## Computed volume per atom and band gap across crystals that contain phosphorus

Using r2SCAN in GPAW 26.7.0, the volume per atom and band gap were calculated for 15 crystals that contain phosphorus, and the results are tabulated below.

| crystal | volume per atom (Å³) | band gap (eV) |
|---|---|---|
| Y4P2Te3 (P-6m2) | 30.8 | 0.0 |
| BSbP2 (P-4m2) | 18.1 | 0.0 |
| BP (WC type) | 10.4 | 0.0 |
| LaRu4P12 (Im-3) | 15.6 | 0.0 |
| OsPbAsP (P3m1) | 24.7 | 0.0 |
| MgCo6P4 (P-6m2) | 11.2 | 0.0 |
| Au3PS4 (I-42m) | 21.3 | 0.0 |
| MgCuP (P4/nmm) | 15.1 | 0.4 |
| B2PN (P3m1) | 8.8 | 0.6 |
| In4AsP3 (P-43m) | 26.3 | 0.8 |
| Mg3P2 (Pn-3m) | 21.5 | 1.4 |
| LiZnP (half-Heusler) | 15.5 | 1.6 |
| GaP (wurtzite) | 20.6 | 1.7 |
| KPTeH2O3 (Cm) | 16.6 | 3.6 |
| Ba3BPO7 (P6_3mc) | 16.4 | 3.8 |

In this table the band gap and the volume per atom show no clear relation.